The table lists the degree of spin polarisation near the Fermi level and net spin moment per atom of 13 crystals that contain magnesium, calculated with PBE in CP2K. The crystal structures were relaxed beforehand with a different method, PBEsol. The column for mean atomic mass follows directly from each formula and involves no calculation of the crystal. Some of these crystals exist only on paper, and calculations of this kind do not show which ones can be made.

```
crystal      structure  degree of spin polarisation (%)  mean atomic mass (u)  net moment per atom (μB)
MgCrSi              C2                               29                 34.80                       0.2
MgFePb2O4         Pmmm                               46                 69.82                       0.4
Mg2MnZnO4         P4mm                               27                 29.12                       0.6
BaMgIrO4          I4mm                               58                 59.69                       0.1
MgFeO2            R-3m                              100                 28.04                       1.0
Mg4ReN4          P-43m                               34                 37.72                       0.2
MgRu2      cubic Laves                                4                 75.48                       0.3
MgVPBr            Pmm2                               96                 46.53                       0.7
Mg3Fe3As4        P-43m                               45                 54.01                       0.5
Mg4MnO5         I4/mmm                               26                 23.22                       0.5
MgCo           WC type                               68                 41.62                       0.7
Mg3Cu2O5          R-3m                              100                 28.00                       0.2
Sr2MgOsO6        Fm-3m                               76                 48.58                       0.2
```

Sorting by net spin moment per atom gives no clear ordering of the degree of spin polarisation near the Fermi level.